**Results for crystals of 5 elements: volume per atom and maximum atomic spin moment**

We calculated volume per atom and maximum atomic spin moment for 10 crystals of 5 elements with PBEsol. Quantum ESPRESSO was used for all runs. The results are listed below.

| crystal | volume per atom (Å³) | max. spin moment of an atom (μB) |
|---|---|---|
| Ca2Fe2S2OF2 (I4/mmm) | 13.9 | 2.6 |
| Ti2CoCu2Pt2Ru (Pmmm) | 13.1 | 0.1 |
| MnFeCo6Ni6Pt2 (I-42m) | 11.2 | 2.7 |
| Ti2NbVCr2N6 (P-3m1) | 9.1 | 2.0 |
| KLaTaFeO6 (F-43m) | 12.3 | 3.7 |
| SrCaTiMnO6 (Pmmm) | 11.0 | 2.3 |
| TiZn3NiSiO8 (R3m) | 10.1 | 1.5 |
| HfIn2Cu2SnO8 (Imm2) | 12.7 | 0.1 |
| HfTiNbGeO8 (P222) | 10.0 | 0.3 |
| Co2NiPtSi2Ge2 (Pmm2) | 12.6 | 0.5 |

The volume per atom does not follow the maximum atomic spin moment in any clear way in these data.